We ran PBE calculations in VASP for 9 crystals of space group R-3m. The table shows the resulting formation energy, mean nearest-neighbour distance and Drude plasma energy.

```
crystal  formation energy (eV/atom)  mean nearest-neighbour distance (Å)  Drude plasma energy (eV)
HfCrC2                       −0.359                               2.1612                       4.5
ZrVC2                        −0.612                               2.1840                       4.4
NiCu                          0.012                               2.5152                       5.6
Al3Ni                        −0.236                               2.5538                       6.2
HfTiSi2                      −0.495                               2.5852                       2.4
Al2SbP                       −0.140                               2.6357                       6.5
RhRu3                         0.070                               2.6803                       8.8
TiAl4                        −0.105                               2.7957                       5.9
Li3In2                       −0.313                               2.8533                       5.3
```

Where the Drude plasma energy is higher, the formation energy is usually higher too. Al3Ni is an exception. Its Drude plasma energy is higher than that of NiCu (6.2 eV against 5.6 eV), but its formation energy is lower (−0.236 eV/atom against 0.012 eV/atom). Of all crystals here, RhRu3 has the highest Drude plasma energy (8.8 eV) and HfTiSi2 the lowest Drude plasma energy (2.4 eV).